### The maximum atomic spin moment, density of states near the Fermi level and distance to the site's neighbours of point defects in crystals that contain chromium

The table lists the calculated maximum atomic spin moment, density of states near the Fermi level and distance to the site's neighbours of 9 point defects in crystals that contain chromium, obtained at the r2SCAN level with VASP 6.6.1.

| crystal | crystal structure | defect | max. spin moment of an atom (μB) | DOS within 0.4 eV of the Fermi level (states/eV per atom) | mean distance to neighbours (Å) |
|---|---|---|---|---|---|
| CrS2 | Pa-3 | 12.5% Cl | 2.9 | 0.18 | 2.565 |
| Sr3CrN3 | P6_3/m | Cu-doped, cell of 28 atoms | 0.1 | 0.20 | 2.004 |
| Cr2HgS4 | spinel | In-doped, cell of 28 atoms | 3.1 | 0.22 | 2.480 |
| NbCrO4 | I-4m2 | 5% N | 2.7 | 0.24 | 1.935 |
| Cr2Se3 | R-3 | 12.5% Co | 3.2 | 0.29 | 2.476 |
| TiCrB4 | P6/mmm | Mg-doped, cell of 24 atoms | 2.2 | 0.35 | 2.396 |
| Ti3CrN4 | Pm-3m | 6.25% Cl | 2.8 | 0.38 | 2.376 |
| VCrSiC | R3m | 14.3% Ta | 2.7 | 0.57 | 2.213 |
| CrRh3 | Cu3Au type | 16.7% Pt | 2.9 | 1.05 | 2.691 |

The distance to the site's neighbours ranged from 1.935 Å for NbCrO4 with 5% N to 2.691 Å for CrRh3 with 16.7% Pt. Broadly, the crystals with the larger maximum atomic spin moments were also those with the larger distances to the site's neighbours. Not every pair followed this tendency. Cr2Se3 with 12.5% Co had the larger maximum atomic spin moment (3.2 μB against 2.9 μB for CrRh3 with 16.7% Pt), yet its distance to the site's neighbours was smaller: 2.476 Å against 2.691 Å.